The table gives Debye temperature, bulk modulus and maximum zone-centre phonon frequency without LO shift of 11 crystals of three elements. These are calculated values, obtained with PBEsol in the unnamed code.

| crystal | elastic Debye temperature (K) | bulk modulus (GPa) | max. phonon at Γ, no LO shift (cm⁻¹) |
|---|---|---|---|
| AlIn4Sb5 (R3m) | 206.36 | 44 | 303.1 |
| In7As6P (R3m) | 243.17 | 57 | 308.7 |
| Ba2SrF6 (P-3m1) | 300.58 | 64 | 319.1 |
| Zn2InN (R-3m) | 310.89 | 84 | 335.0 |
| Ca2PtO4 (Pbam) | 434.03 | 128 | 591.4 |
| Ti3Al2Mo (P-3m1) | 487.94 | 147 | 375.0 |
| YScN2 (Pmmn) | 722.07 | 188 | 575.2 |
| Ta2CoNi (Pmmm) | 282.92 | 235 | 228.6 |
| V2FeMo (Heusler) | 534.68 | 249 | 269.4 |
| Nb2VC3 (P-3m1) | 808.83 | 318 | 650.6 |
| V3MoN4 (P-6m2) | 982.93 | 365 | 686.4 |

The maximum zone-centre phonon frequency without LO shift of V3MoN4 is the highest in the set (686.4 cm⁻¹). The maximum zone-centre phonon frequency without LO shift of Ta2CoNi is the lowest (228.6 cm⁻¹). The trend is positive. Crystals whose Debye temperature is higher usually show a higher maximum zone-centre phonon frequency without LO shift. The trend fails for V2FeMo and Ba2SrF6. Of the two, V2FeMo has the higher Debye temperature, at 534.68 K against 300.58 K. Yet its maximum zone-centre phonon frequency without LO shift of 269.4 cm⁻¹ is lower than the 319.1 cm⁻¹ of Ba2SrF6.